Calculated volumes per atom of crystals of space group Pm that contain nitrogen

We calculated the volumes per atom of 8 crystals of space group Pm that contain nitrogen with r2SCAN. The calculations were run in the unnamed code. The results are in the table. The column with the mean atomic mass needs no calculation. The formula is enough to find it. These calculations do not show whether all of these crystals can be made. Some of them exist only on paper.

| crystal | mean atomic mass (u) | volume per atom (Å³) |
|---|---|---|
| Hf5GeN8 | 76.9 | 15.3 |
| YMgGaSnN4 | 44.7 | 14.2 |
| AlIn3N4 | 53.4 | 14.2 |
| ZrSi2N4 | 29.1 | 12.2 |
| TiSi2Ge3N8 | 31.0 | 11.9 |
| ZrSi4GeN8 | 27.7 | 11.8 |
| HfSi4GeN8 | 34.0 | 11.7 |
| TiSi4GeN8 | 24.6 | 11.3 |

The volume per atom and the mean atomic mass tend to rise together. A crystal with a larger volume per atom usually has a higher mean atomic mass too. An exception is ZrSi2N4. Its volume per atom is larger than that of HfSi4GeN8, at 12.2 Å³ against 11.7 Å³. Its mean atomic mass is lower, though, at 29.1 u against 34.0 u. 5 crystals in the table contain silicon. Their mean volume per atom is 11.8 Å³. The other crystals have a mean volume per atom of 14.6 Å³.